**Crystals of space group P4/mmm that contain selenium compared by volume per atom and formation energy**

The volume per atom and formation energy shown here were calculated for 9 crystals of space group P4/mmm that contain selenium with GPAW 26.7.0 at the PBEsol level. Mean atomic mass follows from the formula alone and is not a result of the calculations.

```
crystal,volume per atom (Å³),formation energy (eV/atom),mean atomic mass (u)
SnPbTeSe,29.90,-0.3559,133
GePb3Se4,26.70,-0.4191,126
HgCdSe2,22.59,-0.2999,118
CuPbSe2,22.36,-0.0627,107
GeSnTeSe,26.36,-0.1778,99
Sn4Se3S,25.46,-0.4402,93
BaSnSeO2,19.11,-1.5077,73
SrZrSeO2,18.55,-2.5861,58
MgZnSeS,17.95,-0.9171,50
```

A higher formation energy tends to come with a higher mean atomic mass. CuPbSe2 and SnPbTeSe go against this. CuPbSe2 has the higher formation energy (-0.0627 eV/atom against -0.3559 eV/atom), yet its mean atomic mass, 107 u, is lower than that of SnPbTeSe, 133 u. A further case is GeSnTeSe against GePb3Se4. Although GeSnTeSe has the higher formation energy (-0.1778 eV/atom versus -0.4191 eV/atom), its mean atomic mass is lower, at 99 u compared with 126 u for GePb3Se4. The calculations say nothing about whether all of these crystals can be prepared. A number of them are purely hypothetical so far.